Listed here are distance to the site's neighbours and change in volume per atom for 13 point defects in crystals that contain carbon. They were obtained from calculations with the chgnet package at the CHGNet 0.3.0 level.

```
crystal      crystal structure                                          defect  mean distance to neighbours (Å)  change in volume (%)
Fe8CN                    Fm-3m                                        12.5% Ni                           1.8435                  -1.1
TiTaNb2C4                 P4mm                       V-doped, cell of 32 atoms                           2.1809                  -1.1
HfTiC2                  P4/mmm                                        12.5% Mn                           2.1652                  -0.9
Nb2InC                P6_3/mmc                       W-doped, cell of 32 atoms                           2.1521                  -0.7
Al4CO4                  Cmc2_1                                         6.25% S                           2.2636                   1.3
In2CS                     P3m1  25% Sn, +1% biaxial strain in the (0001) plane                           2.1600                  -0.7
SiC                   wurtzite                                         6.25% P                           1.8385                  -0.2
Si4Ge3Sn2C3               Pmm2                      Ga-doped, cell of 24 atoms                           2.4474                   0.8
LaRh2B2C                I4/mmm                      Lu-doped, cell of 30 atoms                           2.5649                  -1.6
WC                     WC type                                        12.5% Mo                           2.2219                  -0.4
Ti4C3N                   Pm-3m                       F-doped, cell of 32 atoms                           2.3102                   1.5
Mn6Ga2CN                P4/mmm                                        16.7% Cu                           1.9445                   3.4
WSiC2                      R3m                      Sb-doped, cell of 28 atoms                           2.1117                   3.1
```

The change in volume per atom and the distance to the site's neighbours show no consistent trend with respect to each other here. Of the crystals listed, Mn6Ga2CN with 16.7% Cu has the largest change in volume per atom, at 3.4 %, and Lu-doped LaRh2B2C the smallest, at -1.6 %.